Crystals of space group Amm2 that contain oxygen: calculated minimum optical phonon frequency, mean nearest-neighbour distance and maximum zone-centre phonon frequency without LO shift

Calculated values of the minimum optical phonon frequency, mean nearest-neighbour distance and maximum zone-centre phonon frequency without LO shift are reported here for 7 crystals of space group Amm2 that contain oxygen. All calculations were carried out in SevenNet at the SevenNet-l3i5 level.

| crystal | min. optical phonon at Γ (cm⁻¹) | mean nearest-neighbour distance (Å) | max. phonon at Γ, no LO shift (cm⁻¹) |
|---|---|---|---|
| Ba2TiPbO6 | 72.3 | 2.14 | 658 |
| Sr2HfTiO6 | 70.1 | 2.09 | 740 |
| Sr2TiPbO6 | 56.7 | 2.08 | 701 |
| SnTeO5 | 37.4 | 1.93 | 849 |
| Ca2TiPbO6 | -83.5 | 2.01 | 740 |
| Na3Ta2NbB2O12 | -88.2 | 1.84 | 1339 |
| TiGe2SnO6 | -185.8 | 1.92 | 690 |

For Ba2TiPbO6 a minimum optical phonon frequency of 72.3 cm⁻¹ was obtained, the highest in the set, and for TiGe2SnO6 one of -185.8 cm⁻¹, the lowest. A tendency is seen for the minimum optical phonon frequency to rise with the mean nearest-neighbour distance: a larger mean nearest-neighbour distance mostly goes with a higher minimum optical phonon frequency. An exception is found in Ca2TiPbO6 and SnTeO5: the mean nearest-neighbour distance of Ca2TiPbO6 is larger (2.01 Å against 1.93 Å), yet its minimum optical phonon frequency is lower (-83.5 cm⁻¹ against 37.4 cm⁻¹). A steady rise of the minimum optical phonon frequency is found down the group in the series Ca2TiPbO6 -83.5 cm⁻¹, Sr2TiPbO6 56.7 cm⁻¹, Ba2TiPbO6 72.3 cm⁻¹. Negative values in the phonon table denote imaginary frequencies, which indicate that the structure is not stable in this form.